Data: lattice parameter a and density of 7 crystals of space group P-6m2 that contain tellurium, each value calculated in the unnamed plane-wave code with r2SCAN+D3(BJ).

```
crystal    a (Å)  density (g/cm³)
NaGaTeSe  4.1133            3.995
InTe      4.3185            5.596
GaTlTeSe  4.1017            6.482
ZrWTe2S2  3.5486            6.898
NbWTe2S2  3.4223            7.453
PtWTe2S2  3.5036            8.786
ReWTe2S2  3.3941            8.832
```

The density tends to fall as the lattice parameter a rises. Compare InTe with NaGaTeSe: the lattice parameter a is 4.3185 Å and 4.1133 Å, so InTe has the larger lattice parameter a. The density of InTe (5.596 g/cm³) is nevertheless higher than that of NaGaTeSe (3.995 g/cm³). With lattice parameter a values of 4.1133 Å and 4.1017 Å, NaGaTeSe and GaTlTeSe are nearly alike in this respect, yet their density is 3.995 g/cm³ and 6.482 g/cm³, respectively. Averaged over the 4 crystals that contain sulfur, the density is 7.992 g/cm³. Averaged over the others, it is 5.358 g/cm³.

Whether every crystal listed here can be made is not determined by these calculations, and some are known only as calculated structures.